The table lists mean nearest-neighbour distance and density of states near the Fermi level for 12 films that contain calcium, calculated at the PBE level with GPAW.

| crystal | crystal structure | film | mean nearest-neighbour distance (Å) | DOS within 0.2 eV of the Fermi level (states/eV per atom) |
|---|---|---|---|---|
| Ca2P(11-20) | R-3m | 14.6 Å | 2.7859 | 0.50 |
| CaZrGa2Pb2(010) | Amm2 | 8.7 Å | 2.8992 | 0.59 |
| Ca6MgAu(100) | C2/m | 11.8 Å | 3.0019 | 1.03 |
| CaAlSi(11-20) | P-6m2 | 12.6 Å | 2.6975 | 0.40 |
| BaCaSi4(11-20) | – | 8 Å, Ba at the surface | 2.6281 | 0.35 |
| CaYAl4Si4(11-20) | – | 8 Å, Y at the surface | 2.5946 | 0.48 |
| SrCaSi4(11-20) | – | 8 Å, Sr at the surface | 2.6507 | 0.37 |
| BaCa2Si3(100) | – | 8 Å, Ca at the surface | 2.8274 | 0.68 |
| CaBe2Ge2(100) | P4/nmm | 6.0 Å | 2.4899 | 0.40 |
| CaGa2C2(110) | P2/m | 10.2 Å | 2.0553 | 0.24 |
| Sr2Ca3Al5Si5(11-20) | – | 10 Å, Sr at the surface | 2.6951 | 0.43 |
| CaSi2(11-20) | – | 8 Å, Ca at the surface | 2.6540 | 0.37 |

Among these crystals, the highest density of states near the Fermi level belongs to Ca6MgAu(100) and the lowest density of states near the Fermi level to CaGa2C2(110). Where the mean nearest-neighbour distance is larger, the density of states near the Fermi level is mostly higher too. CaSi2(11-20) and CaYAl4Si4(11-20) go against this tendency: CaSi2(11-20) has the larger mean nearest-neighbour distance (2.6540 Å against 2.5946 Å), yet its density of states near the Fermi level is lower (0.37 states/eV per atom against 0.48 states/eV per atom). The same deviation occurs for BaCaSi4(11-20) and CaBe2Ge2(100). With a mean nearest-neighbour distance of 2.6281 Å against 2.4899 Å, BaCaSi4(11-20) has the larger mean nearest-neighbour distance, while its density of states near the Fermi level (0.35 states/eV per atom) is lower than that of CaBe2Ge2(100) (0.40 states/eV per atom).